### Minimum direct gap, ionisation energy and electron affinity computed for a set of films that contain selenium

We calculated minimum direct gap, ionisation energy and electron affinity for 8 films that contain selenium. All values come from LDA calculations carried out in CP2K. The calculations start from structures that had previously been relaxed with PBEsol.

| crystal | crystal structure | film | minimum direct gap (eV) | ionisation energy (eV) | electron affinity (eV) |
|---|---|---|---|---|---|
| Ga10Hg5Te4Se6(010) | – | 9 Å, Te at the surface | 0.448 | 4.9 | 4.4 |
| InCuSe2(110) | I-42d | 12.2 Å | 0.399 | 5.1 | 4.7 |
| Zn5TeSeS3(100) | Imm2 | 7.9 Å | 1.478 | 5.2 | 3.8 |
| MgCdSeS(11-20) | R3m | 6.2 Å | 2.056 | 6.0 | 3.9 |
| MgCd2Se3(100) | I-4m2 | 6.4 Å | 1.702 | 5.8 | 4.1 |
| Zn3Cd2SeS4(11-20) | R3m | 7.9 Å | 1.812 | 6.0 | 4.2 |
| Zn3CdHgSe5(100) | Imm2 | 6.2 Å | 1.213 | 5.4 | 4.2 |
| Te8Se(100) | C2 | 14.8 Å | 0.528 | 5.0 | 4.4 |

The mean ionisation energy is 5.8 eV for the 4 crystals that contain cadmium and 5.0 eV for all other entries. In most pairs of crystals, the one with the higher ionisation energy also has the larger minimum direct gap. The tendency does not hold for InCuSe2(110) and Ga10Hg5Te4Se6(010). Although the ionisation energy of InCuSe2(110) is higher (5.1 eV compared with 4.9 eV), its minimum direct gap of 0.399 eV is smaller than the 0.448 eV of Ga10Hg5Te4Se6(010).